# Crystals that contain zirconium: density, mean nearest-neighbour distance and formation energy

We calculated the density, mean nearest-neighbour distance and formation energy of 11 crystals that contain zirconium. The method was WC, and the program was GPAW.

| crystal | structure | density (g/cm³) | mean nearest-neighbour distance (Å) | formation energy (eV/atom) |
|---|---|---|---|---|
| Ba2ZrSnO6 | Fm-3m | 6.7 | 2.24 | −2.87 |
| Zr2HfTiN2 | Amm2 | 8.2 | 2.17 | −1.36 |
| ZrInN2 | P4/mmm | 7.8 | 2.30 | −0.70 |
| ZrTi2C3 | P-3m1 | 5.7 | 2.20 | −0.87 |
| ZrRh | CsCl type | 9.3 | 2.82 | −0.77 |
| ZrCo6Si6 | P6/mmm | 6.6 | 2.36 | −0.66 |
| Zr2TiTaN2 | Amm2 | 8.6 | 2.14 | −1.29 |
| ZrMoSi3Ge | Amm2 | 6.3 | 2.70 | −0.40 |
| ZrInN2 | P4/nmm | 7.9 | 2.28 | −0.80 |
| ZrCo6Si2Ge4 | P-6m2 | 8.1 | 2.41 | −0.49 |
| CaZrO3 | cubic perovskite | 4.3 | 2.21 | −3.22 |

The formation energy of ZrMoSi3Ge is the highest in this set, at −0.40 eV/atom. At the other end, CaZrO3 has a formation energy of −3.22 eV/atom. Crystals with a higher formation energy tend to have a larger mean nearest-neighbour distance. The trend is not strict. The trend does not hold for Zr2TiTaN2 and CaZrO3. Zr2TiTaN2 has a higher formation energy than CaZrO3 (−1.29 eV/atom and −3.22 eV/atom). Its mean nearest-neighbour distance of 2.14 Å is still smaller than the 2.21 Å of CaZrO3. The 3 crystals that contain silicon have a mean formation energy of −0.52 eV/atom. For the others, the mean is −1.49 eV/atom.